## Minimum direct gap, electron affinity and ionisation energy in films with (001) faces from calculations

The table below gives the minimum direct gap, electron affinity and ionisation energy for 8 films with (001) faces. All numbers come from HSE06@PBE calculations run in GPAW. A relaxation with r2SCAN was done first. The calculations here use the resulting structures.

| crystal | crystal structure | film | minimum direct gap (eV) | electron affinity (eV) | ionisation energy (eV) |
|---|---|---|---|---|---|
| Al4GeO8(001) | C2/m | 7.6 Å | 3.70 | 4.18 | 7.9 |
| TaInO4(001) | P2/c | 7.8 Å | 4.34 | 3.51 | 7.8 |
| SnS2(001) | Fd-3m | 7.8 Å | 1.93 | 4.68 | 6.6 |
| CsI3(001) | Pnma | 15.7 Å | 2.80 | 3.83 | 6.6 |
| AlN(001) | rock salt | 18.2 Å | 4.42 | 1.12 | 5.5 |
| InCl(001) | Cmcm | 11.3 Å | 2.49 | 3.10 | 5.5 |
| PbTe(001) | rock salt | 19.3 Å | 1.35 | 3.49 | 4.8 |
| InAlN2(001) | – | 8 Å, In at the surface | 2.62 | 1.52 | 2.6 |

The electron affinity ranges from 1.12 eV for AlN(001) to 4.68 eV for SnS2(001). In most cases, a larger electron affinity goes with a higher ionisation energy. One exception can be seen when SnS2(001) is compared with TaInO4(001). SnS2(001) has the larger electron affinity, 4.68 eV against 3.51 eV. But its ionisation energy is lower, 6.6 eV against 7.8 eV. The 3 crystals that contain aluminium have a mean electron affinity of 2.27 eV. The other crystals have a mean electron affinity of 3.72 eV. TaInO4(001) and PbTe(001) have nearly the same electron affinity, 3.51 eV and 3.49 eV. Their ionisation energy, however, is clearly different: 7.8 eV against 4.8 eV.